## Calculated gap between filled and empty levels and maximum atomic spin moment of point defects in crystals that contain lead

Every value in the table below is a calculated one: CP2K was used with LDA to obtain the gap between filled and empty levels and maximum atomic spin moment of 9 point defects in crystals that contain lead. Keep in mind that a different method, r2SCAN, was used to relax the crystal structures before these calculations were done.

| crystal | crystal structure | defect | gap between filled and empty levels (eV) | max. spin moment of an atom (μB) |
|---|---|---|---|---|
| PbTiO3 | P4mm | C-doped, cell of 30 atoms | 0.177 | 1.2 |
| PbClF | P4/nmm | S-doped, cell of 24 atoms | 0.146 | 0.8 |
| Pb2SO5 | C2/m | 12.5% In | 0.440 | 0.7 |
| PbF2 | Pnma | F vacancy (3-fold site), cell of 23 atoms | 0.039 | 0.5 |
| PbO2 | Pbcn | Al-doped, cell of 24 atoms | 0.000 | 0.5 |
| PbSb2S3O3 | Cm | Sb vacancy, cell of 26 atoms | 0.130 | 0.4 |
| Si3Ge6SnPb2 | P31m | Pb vacancy, cell of 35 atoms | 0.000 | 0.0 |
| Pb5Se2S3 | R-3m | Pb vacancy (site 2 of 3), cell of 29 atoms | 0.000 | 0.0 |
| Ti2SnPb3O9 | P4mm | Ti vacancy (site 2 of 2), cell of 29 atoms | 0.000 | 0.0 |

The maximum atomic spin moment follows the gap between filled and empty levels fairly well here. In most pairs of crystals, the one with the larger gap between filled and empty levels also has the larger maximum atomic spin moment. The Sb vacancy in PbSb2S3O3 and Al-doped PbO2 are an example that does not fit. Although the gap between filled and empty levels of the Sb vacancy in PbSb2S3O3 is larger (0.130 eV, versus 0.000 eV for Al-doped PbO2), its maximum atomic spin moment is smaller (0.4 μB, versus 0.5 μB). The 3 crystals that contain sulfur have a mean gap between filled and empty levels of 0.190 eV, while the rest average 0.060 eV.